The table below lists the mean nearest-neighbour distance, band gap, shear modulus and formation energy of 6 crystals that contain hydrogen. I calculate all values with PBE+D3 in CP2K 2026.2.

| crystal | mean nearest-neighbour distance (Å) | band gap (eV) | shear modulus (GPa) | formation energy (eV/atom) |
|---|---|---|---|---|
| K4HI3 (P4/mmm) | 3.16 | 3.4 | 6 | -1.298 |
| AlH3 (Fd-3m) | 1.71 | 3.2 | 33 | -0.022 |
| CsRbH2 (R-3m) | 3.08 | 2.5 | 8 | -0.183 |
| AlGaH6 (Imma) | 1.73 | 1.2 | 31 | 0.126 |
| LiAgH2 (R-3m) | 1.77 | 0.8 | 17 | -0.110 |
| GaH3 (Fd-3m) | 1.75 | 0.3 | 29 | 0.246 |

K4HI3 has the lowest shear modulus, 6 GPa, and AlH3 the highest, 33 GPa. Sorted by shear modulus, the crystals come out in exactly the reverse order of the sorting by mean nearest-neighbour distance, with no exception.